Collected below are the minimum direct gaps of 8 crystals that contain gallium, obtained from HSEsol calculations carried out with the unnamed code. Before these calculations, all structures were relaxed with PBE+D3(BJ). The column for mean atomic mass stands apart from the others, being derived from the formula rather than calculated.

| crystal | structure | minimum direct gap (eV) | mean atomic mass (u) |
|---|---|---|---|
| Ga3Tl3TeSe5 | Cm | 0.5 | 112 |
| Ga3In3TeSe5 | Cm | 1.1 | 90 |
| Ga8Te2Se3S3 | P3m1 | 1.2 | 72 |
| Ga3InSe4 | P3m1 | 1.3 | 80 |
| Ga2SeS | P-6m2 | 1.9 | 63 |
| Ga3InS4 | P3m1 | 2.0 | 57 |
| ZnGa2S4 | R-3m | 2.2 | 48 |
| GaCuCl4 | P2/m | 2.3 | 46 |

The minimum direct gap ranges from 0.5 eV for Ga3Tl3TeSe5 to 2.3 eV for GaCuCl4. A higher mean atomic mass generally goes along with a smaller minimum direct gap in this table. The tendency is not without exceptions. Thus Ga3InSe4 has a higher mean atomic mass than Ga8Te2Se3S3 (80 u against 72 u), yet its minimum direct gap is larger: 1.3 eV compared with 1.2 eV. Splitting the table, one finds a mean minimum direct gap of 0.9 eV among the 3 crystals that contain tellurium and of 1.9 eV among the others.